In this example, CP2K 2026.2 and PBEsol were used to calculate the band gaps for 12 crystals that contain oxygen, and the results are collected in the table below. For the geometry, the structures were taken as relaxed earlier with r2SCAN. The mean atomic mass in the table is not a calculated result. It follows directly from the chemical formula.

| crystal | band gap (eV) | mean atomic mass (u) |
|---|---|---|
| Ba3ZrNb2O9 (P4/mmm) | 0.00 | 55.53 |
| ZrSiGe2O6 (P4/mmm) | 0.99 | 36.06 |
| ScNbPb2O6 (P4/mmm) | 1.23 | 64.83 |
| MoSnO4 (I4_1md) | 0.00 | 46.44 |
| KSrZrNbO6 (P4/nmm) | 0.96 | 40.68 |
| HfVO4 (Cmmm) | 0.00 | 48.90 |
| BaSrZrTiO6 (P4/nmm) | 2.30 | 46.00 |
| Zr3NbO8 (Pmmm) | 0.00 | 41.21 |
| KLaTiO4 (P4/nmm) | 2.41 | 41.41 |
| ScTaPb2O6 (P4/mmm) | 1.89 | 73.63 |
| Zr3HfO8 (P-4m2) | 4.14 | 48.35 |
| Sr2CuO3 (Immm) | 0.00 | 47.80 |

Two crystals, MoSnO4 and BaSrZrTiO6, have nearly equal mean atomic mass (46.44 u, 46.00 u). Their band gap, on the other hand, is clearly different: 0.00 eV compared with 2.30 eV. Within this table, knowing the mean atomic mass of a crystal does not help to predict its band gap in any clear way.